# Calculated elastic constant C13 and volume per atom of crystals of three elements

Using SevenNet, the elastic constant C13 and volume per atom of 17 crystals of three elements were calculated with SevenNet-0. The results are set out in the table below.

```
crystal   structure  C13 (GPa)  volume per atom (Å³)
Hg2SnF6       P-31m         16                17.621
Mg6InSn      P4/mmm         31                22.787
Al2GeSe       I-42d         39                23.801
ZnBeS2         P3m1         44                17.374
Ba4PbO5      I4/mmm         44                21.335
ZnPbSe2        R-3m         44                24.305
LaZnGa        P-6m2         48                23.458
Sc2Zn2O5   P6_3/mmc         81                12.653
TiMoC         I-4m2        108                12.788
NiPdSi         P3m1        125                13.363
Fe2CoPd      P4/mmm        127                12.747
NbSiC        P4/nmm        129                12.255
Ni4Si3Ge         R3        153                11.809
Nb6AsC5       P-31m        154                12.648
Ni3RuSi2      P-3m1        163                11.651
Hf2TiC3       P-3m1        168                11.828
Ti2InN3       P-3m1        218                10.658
```

The elastic constant C13 ranges from 16 GPa for Hg2SnF6 to 218 GPa for Ti2InN3. There is a tendency for elastic constant C13 and volume per atom to run in opposite directions: a higher elastic constant C13 generally comes with a smaller volume per atom. The tendency has exceptions. One is ZnPbSe2, which has a higher elastic constant C13 than Hg2SnF6 (44 GPa against 16 GPa) but a volume per atom of 24.305 Å³, larger than the 17.621 Å³ of Hg2SnF6. Averaged over the 3 crystals that contain titanium, the elastic constant C13 is 165 GPa. Over the remaining crystals it is 86 GPa.